### Overview of density, lattice parameter b and lattice parameter a in crystals of space group Pc that contain tin

The table below lists the density, lattice parameter b and lattice parameter a of 9 crystals of space group Pc that contain tin, all calculated with PET-OMat-S in UPET.

| crystal | density (g/cm³) | b (Å) | a (Å) |
|---|---|---|---|
| ZrSnO4 | 6.2 | 5.055 | 5.22 |
| Zn2SiSnN4 | 5.7 | 5.604 | 5.31 |
| La2ZnPd2Sn | 7.8 | 6.002 | 6.14 |
| La2ZnAg2Sn | 7.4 | 6.123 | 6.07 |
| HfSnS4 | 5.7 | 6.343 | 6.12 |
| La2ZnCu2Sn | 7.0 | 6.571 | 6.36 |
| Zn2GeSnN4 | 6.1 | 6.673 | 5.40 |
| Mg2SiSnN4 | 4.2 | 6.778 | 5.29 |
| HfZn2SnN4 | 7.3 | 6.795 | 5.49 |

Among the crystals in the table, HfZn2SnN4 has the largest lattice parameter b at 6.795 Å, and ZrSnO4 has the smallest at 5.055 Å. If you compare lattice parameter b with density row by row, no consistent trend shows up.